## Computed minimum optical phonon frequency and lattice parameter a, crystals of space group P3m1

Below are 9 crystals of space group P3m1 with their minimum optical phonon frequency and lattice parameter a, all calculated with WC using GPAW.

| crystal | min. optical phonon at Γ (cm⁻¹) | a (Å) |
|---|---|---|
| Al3P2N | 87 | 3.6088 |
| BaGaGeH | 104 | 4.3288 |
| ZnHgSe2 | 30 | 4.1402 |
| HgZnTe2 | 25 | 4.4262 |
| MgSnN2 | 126 | 3.4162 |
| ScInN2 | 122 | 3.5306 |
| ZnBeS2 | 108 | 3.5990 |
| LiAlS2 | 78 | 3.7619 |
| ScInO3 | 135 | 3.3641 |

As a tendency, the minimum optical phonon frequency is lower where the lattice parameter a is larger. Compare BaGaGeH and LiAlS2: BaGaGeH has the larger lattice parameter a (4.3288 Å, 3.7619 Å), but the higher minimum optical phonon frequency (104 cm⁻¹, 78 cm⁻¹). For the 3 crystals that contain zinc, the mean minimum optical phonon frequency is 54 cm⁻¹. For the rest it is 109 cm⁻¹. At 135 cm⁻¹, the minimum optical phonon frequency of ScInO3 is the highest. At 25 cm⁻¹, that of HgZnTe2 is the lowest.